### Crystals of space group Pmm2 that contain silicon: volume per atom, density and formation energy

Below you'll find volume per atom, density and formation energy for 7 crystals of space group Pmm2 that contain silicon. These are calculated values. I used the unnamed code with PBEsol. I didn't calculate the mean atomic mass. It's taken from the formula of each crystal.

```
crystal      volume per atom (Å³)  density (g/cm³)  formation energy (eV/atom)  mean atomic mass (u)
SiGe7                       22.42              5.0                      0.0054                    67
ZrHf2TiSi4                  16.65              7.6                     -0.5692                    76
PdPt5Si5Ge                  14.52             12.3                     -0.6163                   108
Ti2VWSi4                    14.10              6.5                     -0.4246                    55
CoNiIrRuSi8                 13.82              6.4                     -0.4932                    53
Ni5PdSi5Ge                  12.04              7.0                     -0.4822                    51
AlCu6Si                     11.73              7.7                     -0.1613                    55
```

SiGe7 has the largest volume per atom, at 22.42 Å³. AlCu6Si has the smallest, at 11.73 Å³. If you sort by mean atomic mass, the volume per atom mostly rises along with it. A higher mean atomic mass tends to mean a larger volume per atom. SiGe7 and PdPt5Si5Ge are a counterexample. With 108 u against 67 u, PdPt5Si5Ge has the higher mean atomic mass. But its volume per atom is smaller: 14.52 Å³, against 22.42 Å³ for SiGe7.

One caveat: some of these crystals exist only on paper. Whether all of them can be made is not shown by these calculations.